The minimum direct gaps of 11 crystals that contain sulfur were computed with TASK in GPAW. The table collects the results. All structures were first relaxed with LDA. The mean atomic mass follows directly from the formula and was not calculated.

| crystal | structure | mean atomic mass (u) | minimum direct gap (eV) |
|---|---|---|---|
| Hg6SeS5 | P3m1 | 120.2 | 0.287 |
| ZrHf2TiS8 | P-42m | 62.7 | 1.187 |
| Pb3TeSeS | P3m1 | 143.4 | 1.267 |
| Cd6Te3SeS2 | Cm | 100.0 | 1.934 |
| Cd6SeS5 | P3m1 | 76.1 | 2.320 |
| SnS2 | I-42d | 60.9 | 2.762 |
| Na3PS4 | P-42_1c | 28.5 | 3.272 |
| Zn6SeS5 | P3m1 | 52.6 | 3.503 |
| GeS2 | I-42d | 45.6 | 3.584 |
| SiS2 | I-42d | 30.7 | 3.990 |
| Mg6SeS5 | P3m1 | 32.1 | 5.356 |

The largest minimum direct gap in the table is that of Mg6SeS5, 5.356 eV. The smallest is that of Hg6SeS5, 0.287 eV. Where the mean atomic mass is higher, the minimum direct gap is usually smaller.

For Cd6Te3SeS2 and ZrHf2TiS8 the order is not as expected. Cd6Te3SeS2 has a higher mean atomic mass (100.0 u against 62.7 u) and a larger minimum direct gap (1.934 eV against 1.187 eV). The minimum direct gap decreases steadily down the group (Zn6SeS5 3.503 eV, Cd6SeS5 2.320 eV, Hg6SeS5 0.287 eV).